Change in volume per atom and distance to the site's neighbours of point defects in crystals that contain aluminium

Below are 8 point defects in crystals that contain aluminium. Their change in volume per atom and distance to the site's neighbours were calculated with r2SCAN. The program was VASP.

| crystal | crystal structure | defect | change in volume (%) | mean distance to neighbours (Å) |
|---|---|---|---|---|
| Al4NiCu | P3m1 | Ge-doped, cell of 24 atoms | 0.2 | 2.45 |
| AlRu2Mo | Heusler | Si-doped, cell of 32 atoms | -0.2 | 2.56 |
| LiAl | Fd-3m | 12.5% Zn | -2.0 | 2.67 |
| ScAl2 | cubic Laves | Zr-doped, cell of 24 atoms | -0.4 | 3.15 |
| Al | fcc | Si-doped, cell of 27 atoms | -0.5 | 2.81 |
| ScAl2N3 | Cm | 16.7% C | 3.2 | 2.08 |
| Al2Cu | antifluorite | 25% Ge | 0.2 | 2.49 |
| Al2O3 | R-3c | Se-doped, cell of 40 atoms | 2.8 | 2.20 |

As a rule, a larger distance to the site's neighbours goes with a smaller change in volume per atom in this table. The tendency does not hold for Zr-doped ScAl2 and LiAl with 12.5% Zn. The distance to the site's neighbours of Zr-doped ScAl2 is 3.15 Å, that of LiAl with 12.5% Zn is 2.67 Å. The change in volume per atom of Zr-doped ScAl2 is -0.4 %, that of LiAl with 12.5% Zn is -2.0 %, so it is larger for Zr-doped ScAl2. The change in volume per atom ranges from -2.0 % for LiAl with 12.5% Zn to 3.2 % for ScAl2N3 with 16.7% C.